# Calculated density of states near the Fermi level, volume per atom and density for crystals that contain cobalt

For 10 crystals that contain cobalt, the density of states near the Fermi level, volume per atom and density were calculated with MS1 using VASP 6.6.1, and the results are collected in the table below. Mean atomic masses are included for reference. They are fixed by the composition and do not come from the calculations.

| crystal | structure | mean atomic mass (u) | DOS within 0.2 eV of the Fermi level (states/eV per atom) | volume per atom (Å³) | density (g/cm³) |
|---|---|---|---|---|---|
| ZrCo2Si2 | I4/mmm | 53.05 | 0.39 | 13.22 | 6.665 |
| CoSn | P6/mmm | 88.82 | 0.40 | 16.39 | 8.999 |
| Al2CoIr | Heusler | 76.28 | 0.42 | 12.46 | 10.162 |
| CoSb | P6/mmm | 90.35 | 0.49 | 16.58 | 9.047 |
| VCo2Si2 | I4/mmm | 45.00 | 0.50 | 12.06 | 6.196 |
| CoPb | P6/mmm | 133.07 | 0.50 | 18.00 | 12.277 |
| MnCo | CsCl type | 56.94 | 0.69 | 11.38 | 8.305 |
| CoMo | Pmma | 77.44 | 0.83 | 12.57 | 10.228 |
| CoNi | CsCl type | 58.81 | 0.93 | 11.05 | 8.838 |
| CoNi | R-3m | 58.81 | 0.99 | 10.45 | 9.343 |

At 12.277 g/cm³, the density of CoPb exceeds that of every other entry, and at 6.196 g/cm³, the density of VCo2Si2 is below all the rest. As a rule, though not without exceptions, the crystals with a higher density are also those with a higher mean atomic mass. An exception is Al2CoIr compared with CoSn: although the density of Al2CoIr is higher (10.162 g/cm³ against 8.999 g/cm³), its mean atomic mass is lower (76.28 u against 88.82 u). Volume per atom decides the comparison here. At 16.39 Å³ for CoSn and 12.46 Å³ for Al2CoIr, it more than offsets the heavier atoms of CoSn, which is why CoSn is less dense.